The following table summarizes the elastic constant C12 and volume per atom of 10 crystals of three elements, as calculated with UPET at the PET-MAD-S 1.6 level.

```
crystal,structure,C12 (GPa),volume per atom (Å³)
BaSn2P2,I4/mmm,31.13,28.984
Pb2BrN,R-3m,44.95,24.026
MgZn3Se4,I-42m,45.69,23.584
ZnSnSe2,R-3m,52.15,22.668
LuIn2Ge,P4/mmm,52.82,21.880
Mg2PCl,P3m1,37.15,21.484
Ta2Nb3P5,R-3m,110.42,16.428
Hf3W2C5,I-4m2,129.09,14.498
ThRu3B2,P6/mmm,196.36,13.523
Zr4CN3,Pm-3m,71.71,12.371
```

A tendency for the volume per atom to be smaller in crystals whose elastic constant C12 is higher can be seen in the table. Contrary to this tendency, MgZn3Se4 has a higher elastic constant C12 than Mg2PCl (45.69 GPa against 37.15 GPa), while its volume per atom is larger (23.584 Å³ against 21.484 Å³). Among the crystals considered, BaSn2P2 has the largest volume per atom, at 28.984 Å³, while the smallest volume per atom, 12.371 Å³, is obtained for Zr4CN3.